This table gives calculated formation energy and minimum direct gap for 13 crystals of space group C2/m. All values come from r2SCAN calculations that we run in the unnamed code.

```
crystal       formation energy (eV/atom)  minimum direct gap (eV)
LaYSc8Ga2N12                     -1.6033                      0.4
SrCaCd4Sb4                       -0.6183                      0.5
Pb3Se2S                          -0.6798                      0.7
LiAu7O4                          -0.2325                      0.7
CsAg3S2                          -0.5258                      0.8
GaIn2Cu3O6                       -1.3735                      0.8
YSc4N5                           -2.1126                      1.2
Y2Sc3InN6                        -1.6940                      1.8
Ti3Pb2O8                         -2.7081                      2.2
Y2InCu3O6                        -2.1542                      2.2
Cd2As2O7                         -1.4224                      3.0
NbAlO4                           -3.0928                      4.3
Y2Si2O7                          -3.5129                      5.5
```

As a rule, the table shows a smaller minimum direct gap for crystals whose formation energy is higher. Compared with LaYSc8Ga2N12, CsAg3S2 goes against the trend. It has a higher formation energy, -0.5258 eV/atom instead of -1.6033 eV/atom, and still its minimum direct gap of 0.8 eV is larger than the 0.4 eV of LaYSc8Ga2N12. At -0.2325 eV/atom, the formation energy of LiAu7O4 is the highest formation energy in the table. The lowest formation energy belongs to Y2Si2O7, with -3.5129 eV/atom.